A table of computed ionisation energy and band gap for single layers

Using r2SCAN+D3(BJ) in the unnamed code, we computed the ionisation energy and band gap of 6 single layers. The table summarizes these results.

```
crystal,ionisation energy (eV),band gap (eV)
HfW2O8,9.3,4.37
NaNbCl6,8.0,2.62
BiSe2,5.6,1.49
Nb3ReSe8,5.5,0.21
BiSb5Te9,5.1,0.94
WMoTe4,4.9,1.16
```

Crystals with a larger band gap tend to have a higher ionisation energy. The trend is not strict. An exception appears for WMoTe4 and Nb3ReSe8. Their band gaps are 1.16 eV and 0.21 eV, so the band gap of WMoTe4 is larger. Their ionisation energies are 4.9 eV and 5.5 eV, so the ionisation energy of WMoTe4 is lower. HfW2O8 has the largest band gap in the table, at 4.37 eV. Nb3ReSe8 has the smallest, at 0.21 eV.